The following table covers 17 crystals with the spinel structure and gives their minimum direct gaps as calculated with HSE06 in VASP. Before these runs, PBEsol relaxes each crystal structure. The mean atomic mass column reflects the formula of each crystal, not a computed value.

| crystal | minimum direct gap (eV) | mean atomic mass (u) |
|---|---|---|
| ZnGa2O4 | 4.532 | 38 |
| ZnIn2O4 | 2.948 | 51 |
| Sc2ZnO4 | 4.876 | 31 |
| Y2CdS4 | 2.103 | 60 |
| ZnAl2O4 | 5.937 | 26 |
| MgSc2S4 | 2.617 | 35 |
| Al2CdS4 | 3.545 | 42 |
| In2CdS4 | 2.536 | 67 |
| Sc2ZnS4 | 1.515 | 41 |
| Ga2CdS4 | 2.757 | 54 |
| Al2HgS4 | 2.435 | 55 |
| MgIn2S4 | 2.793 | 55 |
| Sc2CdS4 | 1.949 | 47 |
| Y2MgS4 | 2.778 | 47 |
| In2HgS4 | 1.821 | 80 |
| Mg2GeO4 | 5.140 | 26 |
| MgSc2Se4 | 2.029 | 61 |

The mean atomic mass and the minimum direct gap mostly move in opposite directions across the table. The trend fails for MgIn2S4 against Sc2ZnS4: MgIn2S4 leads in mean atomic mass (55 u against 41 u), but its minimum direct gap is larger (2.793 eV against 1.515 eV). The minimum direct gap decreases step by step along Al2CdS4 3.545 eV, Ga2CdS4 2.757 eV, In2CdS4 2.536 eV, where only one element moves down its group. ZnAl2O4 tops the table in minimum direct gap with 5.937 eV. Sc2ZnS4 sits at the bottom with 1.515 eV.